**Results for point defects in crystals that contain magnesium: maximum atomic spin moment and gap between filled and empty levels**

For 9 point defects in crystals that contain magnesium, the table gives the maximum atomic spin moment and gap between filled and empty levels as we calculate them with HSEsol, using the unnamed code. All structures have already been relaxed with PBEsol, and we use them as they are.

\begin{tabular}{lrrrr}
\hline
crystal & crystal structure & defect & max. spin moment of an atom (μB) & gap between filled and empty levels (eV) \\
\hline
MgZn2O3 & I-4m2 & Mg vacancy, −2.4\% biaxial strain in the (001) plane, cell of 29 atoms & 0.35 & 0.0 \\
Mg2SeS & C2/m & P-doped, −2.4\% biaxial strain in the (11-20) plane, cell of 36 atoms & 0.35 & 0.7 \\
Mg4Si2GeSnN8 & P1 & Mg vacancy (site 2 of 4), cell of 31 atoms & 0.46 & 0.3 \\
Mg2SiO4 & P-3m1 & N-doped, cell of 42 atoms & 0.53 & 2.7 \\
MgZnCdO3 & P3m1 & N-doped, cell of 36 atoms & 0.60 & 0.0 \\
MgZn4Cd3O8 & Cm & 25\% Cu & 0.74 & 1.8 \\
MgZnO2 & Pmc2\_1 & Cu-doped, cell of 32 atoms & 0.76 & 3.0 \\
MgTa2O6 & Pmn2\_1 & Ta vacancy, cell of 35 atoms & 0.95 & 1.7 \\
Mg2VGaP4 & I-4 & V-on-Mg antisite (site 1 of 2), cell of 32 atoms & 1.66 & 0.0 \\
\hline
\end{tabular}

No clear tendency connects gap between filled and empty levels and maximum atomic spin moment in the table.